## Calculated surface energy, ionisation energy, minimum direct gap and electron affinity of films with (100) faces

PBEsol calculations in Quantum ESPRESSO 7.5 give the surface energy, ionisation energy, minimum direct gap and electron affinity of the 12 films with (100) faces listed here.

| crystal | crystal structure | film | surface energy (J/m²) | ionisation energy (eV) | minimum direct gap (eV) | electron affinity (eV) |
|---|---|---|---|---|---|---|
| AlGa4N5(100) | I-4 | 3.5 Å | 2.759 | 5.335 | 1.21 | 4.300 |
| YSc4N5(100) | I4/m | 7.2 Å | 1.689 | 3.539 | 1.01 | 2.944 |
| HfTiO4(100) | P2_1 | 14.6 Å | 1.434 | 7.310 | 2.31 | 4.995 |
| MgZn2O3(100) | C2 | 9.7 Å | 1.205 | 5.608 | 1.72 | 3.892 |
| TiO2(100) | P4_2/mnm | 11.5 Å | 0.863 | 7.648 | 2.12 | 5.525 |
| TiWO4(100) | Imm2 | 4.0 Å | 0.624 | 4.470 | 0.53 | 4.062 |
| In5As4P(100) | I-4m2 | 8.6 Å | 0.563 | 4.951 | 0.88 | 4.071 |
| Mg4CdS5(100) | I-4m2 | 4.0 Å | 0.511 | 6.271 | 2.90 | 3.375 |
| HfMoO5(100) | Pmn2_1 | 7.7 Å | 0.299 | 7.058 | 2.36 | 4.962 |
| MgSiO3(100) | C2/m | 6.2 Å | 0.223 | 7.755 | 5.05 | 2.843 |
| Hg3SeS2(100) | I-4m2 | 8.4 Å | 0.204 | 5.400 | 0.59 | 4.814 |
| RbGeCl3(100) | P2_1/m | 5.5 Å | 0.101 | 6.336 | 3.87 | 2.468 |

The largest minimum direct gap in the table belongs to MgSiO3(100), 5.05 eV, the smallest to TiWO4(100), 0.53 eV. Ionisation energy and minimum direct gap tend to rise together, with a higher ionisation energy mostly paired with a larger minimum direct gap. One exception is TiO2(100). Its ionisation energy is higher than that of Mg4CdS5(100), 7.648 eV against 6.271 eV, but its minimum direct gap is smaller, 2.12 eV against 2.90 eV.